**Defect formation energy, outward shift of the neighbours and maximum shift of a host atom computed for point defects in crystals that contain arsenic**

For 8 point defects in crystals that contain arsenic, the table reports defect formation energy, outward shift of the neighbours and maximum shift of a host atom as obtained from calculations with PBEsol. These calculations were carried out in Quantum ESPRESSO 7.5.

```
crystal      crystal structure                                                                 defect  defect formation energy (eV)  mean outward shift of neighbours (Å)  max. shift of a host atom (Å)
Al6GaSb2As5                R3m                     As-on-Sb antisite (next to 4 Al), cell of 42 atoms                         -0.83                                  -0.1                            0.1
GaIn3As3P                 Pmm2                                    In-on-Ga antisite, cell of 32 atoms                          0.23                                   0.1                            0.1
SnAs                 rock salt                                    As-on-Sn antisite, cell of 32 atoms                          0.30                                  -0.1                            0.1
In4As3P                    R3m                             As vacancy (site 3 of 3), cell of 31 atoms                          2.33                                  -0.2                            0.3
AlGaAsP                    R3m                                    As-on-Al antisite, cell of 28 atoms                          2.53                                   0.1                            0.2
Al4SbAs3                  P3m1                             As vacancy (site 3 of 3), cell of 31 atoms                          3.38                                  -0.4                            1.1
Ga2In2AsP3                 R3m                             In vacancy (next to 4 P), cell of 31 atoms                          3.52                                  -0.3                            0.3
Al3As2P                   P3m1  P vacancy, +1.2% biaxial strain in the (0001) plane, cell of 23 atoms                          3.84                                  -0.1                            0.5
```

At 3.84 eV, the defect formation energy of the P vacancy in Al3As2P is the highest in the set. At -0.83 eV, that of the As-on-Sb antisite in Al6GaSb2As5 is the lowest. In most cases, a higher defect formation energy goes with a larger maximum shift of a host atom. One exception concerns the As-on-Al antisite in AlGaAsP and the As vacancy in In4As3P. Of the two, the As-on-Al antisite in AlGaAsP has the higher defect formation energy, at 2.53 eV compared with 2.33 eV. Its maximum shift of a host atom of 0.2 Å is nevertheless smaller than the 0.3 Å found for the As vacancy in In4As3P. The 5 crystals that contain phosphorus have a mean defect formation energy of 2.49 eV. The remaining crystals average 0.95 eV.